# Crystals of space group P1: effective electron mass, minimum direct gap and mean nearest-neighbour distance

For this exercise I calculated the effective electron mass, minimum direct gap and mean nearest-neighbour distance of 14 crystals of space group P1 with PBEsol, running GPAW, and collected the results in the table below. Unlike the other columns, the mean atomic mass needs no calculation beyond the formula.

| crystal | electron mass (mₑ) | minimum direct gap (eV) | mean nearest-neighbour distance (Å) | mean atomic mass (u) |
|---|---|---|---|---|
| Zr3HfSe8 | 0.83 | 0.60 | 2.63 | 90 |
| ZnCu2SiSe3S | 0.12 | 0.84 | 2.27 | 61 |
| Na6AsPSe4S4 | 0.50 | 0.97 | 2.45 | 43 |
| Al3Ga4As7 | 0.06 | 1.03 | 2.46 | 63 |
| Ga2TeSe2 | 0.13 | 1.06 | 2.44 | 85 |
| ZrZnCu2Se3S | 0.57 | 1.16 | 2.34 | 69 |
| AlGaIn2S6 | 0.24 | 1.39 | 2.29 | 52 |
| GeSnSeS3 | 0.29 | 1.72 | 2.29 | 61 |
| SiGeSeS3 | 0.70 | 2.10 | 2.18 | 46 |
| Si6Ge3Sn3N16 | 0.33 | 2.59 | 1.78 | 35 |
| SiGeSnO6 | 0.47 | 3.07 | 1.72 | 35 |
| ZrHf2SnO8 | 1.32 | 3.41 | 2.05 | 58 |
| TeH2O3 | 0.86 | 3.60 | 1.25 | 30 |
| SiGeO4 | 0.60 | 4.23 | 1.67 | 27 |

The minimum direct gap ranges from 0.60 eV for Zr3HfSe8 up to 4.23 eV for SiGeO4. On the whole, minimum direct gap falls as mean nearest-neighbour distance rises in this table, though not in every case. Among the exceptions I count Ga2TeSe2 and ZnCu2SiSe3S. Here the crystal with the larger mean nearest-neighbour distance, Ga2TeSe2 (2.44 Å against 2.27 Å), has the larger minimum direct gap (1.06 eV against 0.84 eV).